# Results for crystals of space group P-4m2: mean nearest-neighbour distance and elastic constant C13

We calculated the mean nearest-neighbour distance and elastic constant C13 of 15 crystals of space group P-4m2. The calculations used PET-OMat-S and were run in UPET.

```
crystal     mean nearest-neighbour distance (Å)  C13 (GPa)
CrFeN2                                    1.856        174
PbC3                                      1.872         33
CdSnN2                                    2.148         94
Y2O3                                      2.274         51
NiPd2PtSi2                                2.433        144
GePb2C                                    2.491         45
FeCo3Ni3Ru                                2.507        147
GaAgSe2                                   2.525         42
ZrSnS4                                    2.527         24
HgSnS2                                    2.674         38
HgCdSe2                                   2.696         37
Al2GaTlSb4                                2.734         32
Fe2Pd3Pt3                                 2.752        144
La2NiCuSb4                                2.917         50
La2CuRuSb4                                2.946         53
```

CrFeN2 has the highest elastic constant C13 in the table, 174 GPa. ZrSnS4 has the lowest, 24 GPa. Here the elastic constant C13 and the mean nearest-neighbour distance seem unrelated. Neither tracks the other in a clear way. Of the crystals in the table, 3 contain iron. They average 155 GPa in elastic constant C13. The remaining crystals average 54 GPa.